**Computed in-plane Young's modulus and mean nearest-neighbour distance of sheets that contain aluminium**

Scope: 9 sheets that contain aluminium. Quantities: in-plane Young's modulus and mean nearest-neighbour distance. All were calculated with PET-OMat-S in UPET 0.3.1.

| crystal | in-plane Young's modulus (N/m) | mean nearest-neighbour distance (Å) |
|---|---|---|
| AlBN2 | 145.1 | 1.54 |
| Al3BN4 | 130.8 | 1.62 |
| AlBP2 | 79.5 | 1.97 |
| Al4Ga2Se3S3 | 68.8 | 2.39 |
| AlBAs2 | 66.0 | 2.07 |
| AlBSb2 | 48.1 | 2.28 |
| AlS | 35.5 | 2.33 |
| AlSe | 30.4 | 2.48 |
| AlTe | 21.7 | 2.63 |

Crystals with a higher in-plane Young's modulus mostly have a smaller mean nearest-neighbour distance. Al4Ga2Se3S3 and AlBSb2 go against this. Al4Ga2Se3S3 has the higher in-plane Young's modulus (68.8 N/m against 48.1 N/m), yet its mean nearest-neighbour distance is larger: 2.39 Å against 2.28 Å. The mean nearest-neighbour distance of AlTe is the largest in the set (2.63 Å). The mean nearest-neighbour distance of AlBN2 is the smallest (1.54 Å).